Calculated defect formation energy and maximum atomic spin moment for point defects in crystals that contain nitrogen

The table below lists the defect formation energy and maximum atomic spin moment of 12 point defects in crystals that contain nitrogen, all calculated with PBEsol in the unnamed code.

| crystal | crystal structure | defect | defect formation energy (eV) | max. spin moment of an atom (μB) |
|---|---|---|---|---|
| AlN | wurtzite | Al interstitial, +1% biaxial strain in the (0001) plane, cell of 37 atoms | 9.6 | 0.0 |
| Mg3ZnSi4N8 | P1 | N vacancy (site 2 of 8), cell of 31 atoms | 5.3 | 0.1 |
| ScAl2N3 | P6_3mc | N vacancy (next to 1 Al and 3 Sc), cell of 47 atoms | 4.2 | 0.1 |
| Ga3AsN2 | Cmc2_1 | F interstitial, cell of 37 atoms | −0.9 | 0.2 |
| Si3Ge3N8 | Cc | N-on-Si antisite (site 1 of 3), cell of 28 atoms | 8.9 | 0.2 |
| Si2Ge3SnN8 | Pm | N interstitial, cell of 29 atoms | 4.0 | 0.2 |
| HC2N3 | Cmc2_1 | N interstitial, cell of 49 atoms | 6.9 | 0.2 |
| Zr2SN2 | P6_3/mmc | Zr vacancy, cell of 39 atoms | 11.6 | 0.4 |
| Ga3AlN4 | Cm | Ga vacancy (site 2 of 3), cell of 31 atoms | 7.4 | 0.5 |
| Si2GeN4 | P2_1/m | Si vacancy (site 2 of 2), cell of 41 atoms | 11.9 | 0.7 |
| Sn3N4 | P31c | Sn vacancy (site 2 of 2), cell of 27 atoms | 9.0 | 0.9 |
| CrMo3N4 | P-3m1 | O interstitial, cell of 33 atoms | 1.6 | 1.0 |

Maximum atomic spin moment and defect formation energy do not appear to be connected in any clear way across these crystals. Of the crystals listed, the Si vacancy in Si2GeN4 has the highest defect formation energy, at 11.9 eV, whilst the F interstitial in Ga3AsN2 has the lowest, at −0.9 eV.